# Gap between filled and empty levels, maximum atomic spin moment, substitution energy and distance to the site's neighbours in point defects in crystals that contain mercury

Calculated with r2SCAN in the unnamed plane-wave code: gap between filled and empty levels, maximum atomic spin moment, substitution energy and distance to the site's neighbours of 10 point defects in crystals that contain mercury.

| crystal | crystal structure | defect | gap between filled and empty levels (eV) | max. spin moment of an atom (μB) | substitution energy (eV) | mean distance to neighbours (Å) |
|---|---|---|---|---|---|---|
| Na4HgP2 | R-3m | C-doped, cell of 28 atoms | 0.0 | 0.47 | 4.7 | 2.077 |
| Zn2Cd2HgS5 | R3m | Cu-doped, cell of 40 atoms | 0.0 | 0.38 | 1.9 | 2.355 |
| HgS | zinc blende | Pd-doped, cell of 32 atoms | 0.0 | 0.83 | 1.1 | 2.391 |
| Zn2CdHgS4 | P3m1 | Mn-doped, cell of 32 atoms | 1.2 | 4.21 | -0.4 | 2.435 |
| Hg3S2Cl2 | I2_13 | As-doped, cell of 28 atoms | 0.8 | 0.30 | 1.5 | 2.506 |
| MgHgS2 | Cm | Au-doped, cell of 32 atoms | 0.3 | 0.26 | 4.3 | 2.533 |
| ZnHgSn2Sb4 | I-4 | Fe-doped, cell of 32 atoms | 0.0 | 3.42 | 1.4 | 2.615 |
| Ga2HgSe4 | I-4 | Sb-doped, cell of 35 atoms | 0.6 | 0.24 | 1.8 | 2.646 |
| Zn3HgS4 | P-4m2 | Sb-doped, +1.2% biaxial strain in the (001) plane, cell of 32 atoms | 0.0 | 0.23 | 2.2 | 2.727 |
| Mg4ZnHgSe2S4 | Cm | Bi-doped, cell of 24 atoms | 0.4 | 0.20 | 3.7 | 2.753 |

- Crystals with a larger distance to the site's neighbours mostly have a smaller maximum atomic spin moment.
- The tendency does not always hold. For Mn-doped Zn2CdHgS4, the distance to the site's neighbours is larger than for C-doped Na4HgP2 (2.435 Å against 2.077 Å), and still its maximum atomic spin moment is larger (4.21 μB against 0.47 μB).
- Also against the tendency: Fe-doped ZnHgSn2Sb4 has a larger distance to the site's neighbours than Cu-doped Zn2Cd2HgS5 (2.615 Å and 2.355 Å), while its maximum atomic spin moment is larger (3.42 μB and 0.38 μB).

Energies are for neutral defects, with atoms taken from or given to the pure elements.